## Results for point defects in crystals that contain germanium: defect formation energy and maximum shift of a host atom

We calculated the defect formation energy and maximum shift of a host atom of 14 point defects in crystals that contain germanium with PBEsol, using VASP, and collect the values below.

```
crystal    crystal structure                                                          defect  defect formation energy (eV)  max. shift of a host atom (Å)
Si5Ge7N16                 P1                     N vacancy (site 14 of 16), cell of 27 atoms                          3.63                           0.26
Si2GeSnO8               Cmm2  O vacancy (next to 1 Ge, 1 O, 1 Si and 1 Sn), cell of 23 atoms                          3.95                           0.73
ZrHfGe2O8                I-4               Hf-on-Ge antisite (site 2 of 2), cell of 24 atoms                         -4.95                           0.18
Ru4Si3Ge                  R3                             Ru-on-Ge antisite, cell of 32 atoms                          2.22                           0.22
GeSiC2                 P-4m2      Ge-on-C antisite (next to 2 Ge and 2 Si), cell of 32 atoms                          3.67                           0.26
Si3Ge3N8                  Cc                      Ge vacancy (site 3 of 3), cell of 27 atoms                          8.38                           0.86
SiGe2SnO8               Cmmm                               Li interstitial, cell of 25 atoms                          0.20                           0.17
ScNbGe2O8                I-4               Nb-on-Ge antisite (site 1 of 2), cell of 24 atoms                         -2.20                           0.19
Pt4Si3Ge              Pmn2_1                                    Ge vacancy, cell of 31 atoms                          0.68                           0.17
GeSb2Se4                R-3m                               Se interstitial, cell of 29 atoms                          1.57                           0.77
Si5GeN8                  I-4             N vacancy (next to 1 Ge and 2 Si), cell of 27 atoms                          4.29                           0.34
GeSn3O8                 Cmmm                                H interstitial, cell of 25 atoms                          0.53                           0.33
Zn2GeO4                I-42d                               Li interstitial, cell of 29 atoms                         -0.05                           0.25
HfZn2GeO6                 R3               Ge-on-Zn antisite (site 1 of 2), cell of 40 atoms                          2.07                           0.21
```

At the top of the defect formation energy range stands the Ge vacancy in Si3Ge3N8 with 8.38 eV. At the bottom stands the Hf-on-Ge antisite in ZrHfGe2O8 with -4.95 eV. The defect formation energy and the maximum shift of a host atom tend to move together. Where the defect formation energy is higher, the maximum shift of a host atom is mostly larger too.

The Ru-on-Ge antisite in Ru4Si3Ge and the H interstitial in GeSn3O8 go against this tendency. The Ru-on-Ge antisite in Ru4Si3Ge has the higher defect formation energy (2.22 eV against 0.53 eV), yet its maximum shift of a host atom, 0.22 Å, is smaller than that of the H interstitial in GeSn3O8, 0.33 Å. Another exception appears for the Ge-on-C antisite in GeSiC2 and the Se interstitial in GeSb2Se4. The defect formation energy of the Ge-on-C antisite in GeSiC2 is higher (3.67 eV against 1.57 eV), while its maximum shift of a host atom of 0.26 Å is smaller than the 0.77 Å of the Se interstitial in GeSb2Se4. Averaged over the 3 crystals that contain nitrogen, the defect formation energy is 5.43 eV. The remaining crystals average 0.70 eV. Defect energies are given for neutral defects, with atoms exchanged with the pure elements.